Computed transverse speed of sound, mean nearest-neighbour distance, bulk modulus and band gap of crystals that contain silicon

Each row holds one of 9 crystals that contain silicon. The columns give transverse speed of sound, mean nearest-neighbour distance, bulk modulus and band gap. The values come from calculations with optB88-vdW in SIESTA.

```
crystal,transverse speed of sound (km/s),mean nearest-neighbour distance (Å),bulk modulus (GPa),band gap (eV)
Mg2Si (antifluorite),4.954,2.766,57.95,0.366
PtSi (P4/nmm),2.362,2.456,160.30,0.000
NiSi (Pmmn),2.996,2.368,148.20,0.000
CoSi2 (fluorite),3.574,2.337,159.38,0.000
ZnSiN2 (R-3m),4.550,2.012,216.00,2.218
Mg4SiPbO8 (F-43m),3.705,1.921,133.96,1.407
Mg4SiSnO8 (F-43m),4.426,1.902,149.13,2.867
SiO2 (P4_2/mnm),6.844,1.785,271.18,4.909
Si2CO6 (C2),4.422,1.505,93.76,6.123
```

Sorting the table by the mean nearest-neighbour distance does not bring the bulk moduli into any clear order. Of the crystals in the table, SiO2 has the highest bulk modulus, at 271.18 GPa. The lowest bulk modulus belongs to Mg2Si, at 57.95 GPa.